Table of volume per atom and minimum direct gap for crystals that contain titanium

Using VASP with LDA, volume per atom and minimum direct gap were computed for 17 crystals that contain titanium, and these values make up the table below. Keep in mind that the mean atomic mass follows from the formula alone.

| crystal | volume per atom (Å³) | mean atomic mass (u) | minimum direct gap (eV) |
|---|---|---|---|
| TiSi2N4 (I-42d) | 10.26 | 22.9 | 1.8 |
| TiSiO4 (P321) | 18.42 | 23.3 | 3.6 |
| MgTiO3 (C2/m) | 11.11 | 24.0 | 3.9 |
| TiSiC2 (P6_3mc) | 11.37 | 25.0 | 1.1 |
| TiO2 (Pbcn) | 9.92 | 26.6 | 2.7 |
| Ti3SnO8 (C2/m) | 10.57 | 32.5 | 1.6 |
| Sr2CaTi3O9 (Cmmm) | 11.36 | 33.5 | 2.2 |
| TiGeC2 (P6_3mc) | 12.21 | 36.1 | 1.2 |
| TiSnO4 (Cmmm) | 11.03 | 38.4 | 1.7 |
| Zr2HfTiO8 (P1) | 10.84 | 44.7 | 2.9 |
| BaSrZrTiO6 (Pmmm) | 13.00 | 46.0 | 2.4 |
| HfTiO4 (P2_1/c) | 11.07 | 48.4 | 2.1 |
| HfTiO4 (P-42_1m) | 11.09 | 48.4 | 2.5 |
| SrTi2PbO6 (P4/mmm) | 11.63 | 48.7 | 2.0 |
| Ba2TiSnO6 (P4mm) | 13.15 | 53.7 | 3.1 |
| ZrTi2Pb3O9 (Pmm2) | 12.88 | 63.5 | 2.2 |
| ZrTi2Pb3O9 (Cmmm) | 12.52 | 63.5 | 2.0 |

At the top of the range stands MgTiO3, with a minimum direct gap of 3.9 eV. At the bottom stands TiSiC2, with 1.1 eV. Within this table, volume per atom and minimum direct gap show no clear relation.

Both MgTiO3 and HfTiO4 (P-42_1m) have close values of volume per atom (11.11 Å³ and 11.09 Å³), yet MgTiO3 has a minimum direct gap of 3.9 eV and HfTiO4 (P-42_1m) one of 2.5 eV. Among the crystals, 14 contain oxygen. Their mean minimum direct gap is 2.5 eV, while that of the others is 1.4 eV.